**Band gaps across crystals that contain oxygen**

For 10 crystals that contain oxygen we calculated the band gaps with B3LYP in VASP 6.6.1, and the table collects those values. The structures weren't relaxed again. They had been relaxed with PBE before. Keep in mind that the mean atomic mass comes from the formula, not from the calculations.

```
crystal     structure  mean atomic mass (u)  band gap (eV)
ZrSnPb2O6      P4/mmm                 72.03           4.08
NdTaZnPbO6      F-43m                 69.38           0.56
BaSn2PbO6        Pmm2                 67.79           2.58
ZrTiPb2O6      P4/mmm                 64.95           3.85
LuNbO4          P-4m2                 55.31           3.28
NaLaO2           R-3m                 48.47           3.67
ScInCu2O4        P2/m                 43.86           3.00
AlInCu2O4       P-3m1                 41.61           2.40
ZrSiGeO6           P2                 31.99           6.36
Na2SO            P31m                 23.51           2.79
```

Among these crystals, ZrSiGeO6 has the largest band gap, 6.36 eV, while NdTaZnPbO6 has the smallest, 0.56 eV. If you try to match mean atomic mass against band gap, nothing systematic comes out here. Take the 3 crystals that contain zirconium. Their mean band gap is 4.76 eV. For the remaining crystals it's 2.61 eV.